**Volume per atom, elastic constant C13 and elastic constant C44 of crystals of space group I4/mmm that contain bromine**

Here you will find 14 crystals of space group I4/mmm that contain bromine, each with its volume per atom, elastic constant C13 and elastic constant C44 as calculated in VASP at the PBEsol level.

\begin{tabular}{lrrr}
\hline
crystal & volume per atom (Å³) & C13 (GPa) & C44 (GPa) \\
\hline
Cs3I2Br & 52.957 & 3 & 2 \\
Cs3Rb2I3Br2 & 49.516 & 3 & 3 \\
Rb2Li2Br2O & 23.531 & 4 & 6 \\
CsAuBr3 & 32.903 & 4 & 4 \\
K3BrCl2 & 32.132 & 6 & 6 \\
Rb2K2Br2O & 32.547 & 7 & 5 \\
Cs2SnBr4Cl2 & 33.818 & 8 & 7 \\
Cs2Rb2Br2O & 39.771 & 8 & 4 \\
K2Na2Br2O & 27.701 & 12 & 8 \\
Zn2CdBr4F2 & 24.397 & 16 & 8 \\
Zn3Br4F2 & 23.980 & 18 & 9 \\
Li3BrCl2 & 17.480 & 19 & 23 \\
Ag3IBr2 & 24.245 & 37 & 8 \\
Ag3BrCl2 & 21.114 & 44 & 5 \\
\hline
\end{tabular}

Of all the crystals listed, Cs3I2Br comes out with the largest volume per atom (52.957 Å³), while Li3BrCl2 has the smallest (17.480 Å³). As a rule, the volume per atom goes down as the elastic constant C44 goes up, though not in every case.

K2Na2Br2O does not fit this tendency. Its elastic constant C44 is higher than that of Ag3BrCl2 (8 GPa against 5 GPa), yet its volume per atom is larger (27.701 Å³ against 21.114 Å³). Splitting the table helps here: 5 crystals contain caesium, with a mean volume per atom of 41.793 Å³, against 25.236 Å³ for the others.